## Computed change in volume per atom and maximum gap near the Fermi level of selected point defects in crystals that contain sulfur

For 15 point defects in crystals that contain sulfur, the change in volume per atom and maximum gap near the Fermi level were calculated in the unnamed plane-wave code with PBE+D3(BJ). The results are tabulated here.

```
crystal      crystal structure                                                              defect  change in volume (%)  max. gap near the Fermi level (eV)
WMoSe2S2                 P-6m2                                                              25% Sb                  4.14                                0.23
Sb2S3                     R-3m                  7.14% Pb, −0.5% biaxial strain in the (0001) plane                  0.10                                0.33
Ga3InSe3S                 P3m1  Sn-doped, +2% biaxial strain in the (0001) plane, cell of 32 atoms                  0.06                                0.33
WSeS                      P3m1                                                            8.33% As                 −0.70                                0.41
WMoSeS3                   P3m1                                          Re-doped, cell of 24 atoms                  0.04                                0.45
Sb2TeSeS                  P2/m                                          Pb-doped, cell of 40 atoms                  0.02                                0.46
ZrSeS                     P3m1                                          Cl-doped, cell of 27 atoms                 −0.52                                0.55
Mo4Te3Se2S3                 Cm                                                             8.33% I                 −0.23                                0.55
WMo3Se3S5                   Pm                                          Re-doped, cell of 24 atoms                 −0.94                                0.59
HfS2                 CdI2 type                                          Sb-doped, cell of 27 atoms                  0.90                                0.75
WMoSe3S                   P3m1                                                              25% Bi                  3.45                                0.77
WS2                        R3m                                                            4.17% Sb                  0.94                                0.79
W2Se3S                      Cm                                                            8.33% Nb                 −0.22                                0.85
Al8Se5S3                    Pm                                          Cd-doped, cell of 32 atoms                 −0.15                                0.88
SnS2                 CdI2 type                                          Hf-doped, cell of 27 atoms                  0.15                                0.93
```

The change in volume per atom and the maximum gap near the Fermi level show no consistent connection here. Of all entries, Hf-doped SnS2 shows the largest maximum gap near the Fermi level (0.93 eV) and WMoSe2S2 with 25% Sb the smallest maximum gap near the Fermi level (0.23 eV).